Calculated band gaps for crystals that contain boron

Here are 9 crystals that contain boron together with their band gaps. These values are calculated, not measured: the method is PW91, and the program is FLEUR MaX-R8.1. Before these calculations, the crystal structures had been relaxed with PBEsol. The mean atomic mass needs no calculation of the electronic structure. The formula is enough to give it. With PW91, calculated band gaps usually come out smaller than the measured ones.

```
crystal            mean atomic mass (u)  band gap (eV)
VB2 (P6/mmm)                       24.2            0.0
BN (zinc blende)                   12.4            4.5
LaB6 (Pm-3m)                       29.1            0.0
BAs (zinc blende)                  42.9            1.2
AlBN2 (P-4m2)                      16.5            3.1
BP (zinc blende)                   20.9            1.3
BSb (zinc blende)                  66.3            0.8
WMoB4 (R-3m)                       53.8            0.0
InBAsP (Pmm2)                      57.9            0.0
```

Now compare mean atomic mass with band gap. On the whole, the crystals with a higher mean atomic mass are the ones whose band gap is smaller. An exception appears with BSb and VB2. Although BSb has the higher mean atomic mass (66.3 u against 24.2 u), its band gap of 0.8 eV is larger than the 0.0 eV of VB2.